For 8 crystals of space group P4/mmm that contain sulfur, we calculated the mean nearest-neighbour distance, band gap and density with PBE, using Quantum ESPRESSO. The results are collected in the following table. The column with the mean atomic mass needs no calculation, since the formula alone determines it.

```
crystal     mean nearest-neighbour distance (Å)  band gap (eV)  density (g/cm³)  mean atomic mass (u)
GePbSeS                                  2.9108          0.000              6.4                    98
Sn2SN                                    2.7014          0.000              6.0                    71
GeSnS2                                   2.8283          0.000              4.7                    64
MgCdS2                                   2.6925          0.196              4.3                    50
Sr2TiNbS6                                2.5822          0.000              3.8                    51
BaNa4S2I2                                2.9136          2.104              2.9                    61
BaNa4S2Br2                               2.8502          2.156              2.6                    50
BaNa4S2Cl2                               2.8102          2.307              2.2                    40
```

Along BaNa4S2Cl2 2.307 eV, BaNa4S2Br2 2.156 eV, BaNa4S2I2 2.104 eV, where one element is replaced by the next one down its group, the band gap goes down at each step. In most cases, the crystal with the larger band gap has the lower density. This does not hold for MgCdS2 and Sr2TiNbS6. The band gap of MgCdS2 is larger (0.196 eV against 0.000 eV), but its density of 4.3 g/cm³ is higher than the 3.8 g/cm³ of Sr2TiNbS6. Averaged over the 3 crystals that contain sodium, the band gap is 2.189 eV. For the remaining crystals the mean is 0.039 eV.